This table gives lattice parameter a, effective electron mass and minimum direct gap for 9 crystals of space group P3m1 that contain nitrogen. The values are not measured. They were calculated with AM05, using VASP.

| crystal | a (Å) | electron mass (mₑ) | minimum direct gap (eV) |
|---|---|---|---|
| Sc2AlN3 | 3.309 | 1.53 | 2.8 |
| ScAl4BN6 | 3.093 | 0.76 | 2.4 |
| ScAlInN3 | 3.120 | 0.52 | 2.2 |
| AlBN2 | 2.850 | 0.49 | 5.1 |
| YAlInN3 | 3.231 | 0.43 | 1.9 |
| Al4GaBN6 | 3.041 | 0.32 | 3.6 |
| GaBPN | 3.178 | 0.24 | 0.5 |
| AlGa2N3 | 3.151 | 0.21 | 2.4 |
| AlIn2N3 | 3.378 | 0.07 | 0.4 |

The largest lattice parameter a in the table belongs to AlIn2N3 (3.378 Å), and the smallest to AlBN2 (2.850 Å). When the crystals are compared by minimum direct gap, those with a larger minimum direct gap mostly have a smaller lattice parameter a. Sc2AlN3 and ScAlInN3 do not follow this tendency. Sc2AlN3 has the larger minimum direct gap (2.8 eV against 2.2 eV), but its lattice parameter a is larger (3.309 Å against 3.120 Å). Split the table in two groups. The 4 crystals that contain boron have a mean lattice parameter a of 3.040 Å, and all others have a mean of 3.238 Å.